The table below gives calculated net spin moment per atom, degree of spin polarisation near the Fermi level and density of states near the Fermi level for 9 crystals of two elements, obtained with LDA as implemented in PySCF. The calculations use structures previously relaxed with a different method, PBE. Unlike the other columns, the mean atomic mass comes straight from the composition and involves no calculation of the crystal.

```
crystal	structure	mean atomic mass (u)	net moment per atom (μB)	degree of spin polarisation (%)	DOS within 0.2 eV of the Fermi level (states/eV per atom)
LaCo5	P6/mmm	72.3	1.19	80.1	1.7
FeSi	NiAs type	42.0	0.44	18.9	0.7
DyBi	rock salt	185.7	2.49	95.2	3.5
DyBi	CsCl type	185.7	2.55	79.8	5.2
MnGa	P4/mmm	62.3	1.29	30.1	0.5
GdCo5	P6/mmm	75.3	2.40	78.7	1.6
FeSi	P6_3/mmc	42.0	0.78	54.4	1.0
ErSb	rock salt	144.5	1.38	96.5	8.5
TbTe	WC type	143.3	3.49	94.3	3.9
```

ErSb has the highest density of states near the Fermi level of all entries, at 8.5 states/eV per atom. At the other end is MnGa, with 0.5 states/eV per atom. In most cases, the entries with a higher density of states near the Fermi level are also those with a higher degree of spin polarisation near the Fermi level. One counter-example is DyBi (CsCl type), whose density of states near the Fermi level of 5.2 states/eV per atom is higher than the 3.5 states/eV per atom of DyBi (rock salt). Even so, its degree of spin polarisation near the Fermi level is lower, at 79.8 % compared with 95.2 %.